Computed maximum shift of a host atom and density of states near the Fermi level across a set of hafnium vacancies in crystals that contain hafnium

Listed here are 8 hafnium vacancies in crystals that contain hafnium together with their maximum shift of a host atom and density of states near the Fermi level, which were obtained from PBEsol calculations in GPAW.

```
crystal   crystal structure                                      defect  max. shift of a host atom (Å)  DOS within 0.4 eV of the Fermi level (states/eV per atom)
Hf5Ga3             P6_3/mcm  Hf vacancy (8-fold site), cell of 31 atoms                           0.17                                                        0.8
HfAl3                I4/mmm                Hf vacancy, cell of 31 atoms                           0.12                                                        0.3
ScHf2C3               P-3m1                Hf vacancy, cell of 23 atoms                           0.10                                                        0.5
ZrHfTiN3               P3m1                Hf vacancy, cell of 23 atoms                           0.11                                                        0.3
HfNbC2               P4/mmm                Hf vacancy, cell of 31 atoms                           0.04                                                        0.3
HfH2                 I4/mmm                Hf vacancy, cell of 47 atoms                           0.06                                                        0.2
ZrHf                WC type                Hf vacancy, cell of 35 atoms                           0.03                                                        1.0
Hf4BC3                Pm-3m  Hf vacancy (next to 6 C), cell of 31 atoms                           0.10                                                        0.3
```

For these entries, knowing the density of states near the Fermi level does not allow the maximum shift of a host atom to be judged in any clear way.